Listed here are 7 point defects in crystals that contain silicon with their maximum atomic spin moment, substitution energy and distance to the site's neighbours, all calculated with r2SCAN using VASP.

<table>
<tr><th>crystal</th><th>crystal structure</th><th>defect</th><th>max. spin moment of an atom (μB)</th><th>substitution energy (eV)</th><th>mean distance to neighbours (Å)</th></tr>
<tr><td>SiGe3O8</td><td>R-3</td><td>Al-doped, cell of 24 atoms</td><td>0.097</td><td>−2.39</td><td>1.940</td></tr>
<tr><td>MgSiN2</td><td>Pna2_1</td><td>Sb-doped, cell of 32 atoms</td><td>0.304</td><td>6.88</td><td>2.404</td></tr>
<tr><td>Hf3Si3N8</td><td>C2</td><td>Ga-doped, cell of 28 atoms</td><td>0.201</td><td>1.96</td><td>2.041</td></tr>
<tr><td>Hf3SiO8</td><td>Immm</td><td>Sb-doped, cell of 48 atoms</td><td>0.271</td><td>4.10</td><td>2.089</td></tr>
<tr><td>HfSiC2</td><td>P3m1</td><td>As-doped, cell of 32 atoms</td><td>0.147</td><td>3.11</td><td>2.219</td></tr>
<tr><td>Al2SiO5</td><td>Pnma</td><td>N-doped, cell of 32 atoms</td><td>0.574</td><td>5.16</td><td>1.708</td></tr>
<tr><td>SiO2</td><td>I-42d</td><td>N-doped, cell of 24 atoms</td><td>0.584</td><td>5.27</td><td>1.702</td></tr>
</table>

There is a general tendency for a larger maximum atomic spin moment to be accompanied by a higher substitution energy. Compare Ga-doped Hf3Si3N8 with As-doped HfSiC2: the maximum atomic spin moment is 0.201 μB for Ga-doped Hf3Si3N8 and 0.147 μB for As-doped HfSiC2, so larger for Ga-doped Hf3Si3N8, whereas the substitution energy of Ga-doped Hf3Si3N8, 1.96 eV, is lower than that of As-doped HfSiC2, 3.11 eV. Averaged over the 3 crystals that contain hafnium, the maximum atomic spin moment is 0.206 μB. For the others the mean is 0.390 μB. The largest maximum atomic spin moment in the table belongs to N-doped SiO2, at 0.584 μB, and the smallest to Al-doped SiGe3O8, at 0.097 μB.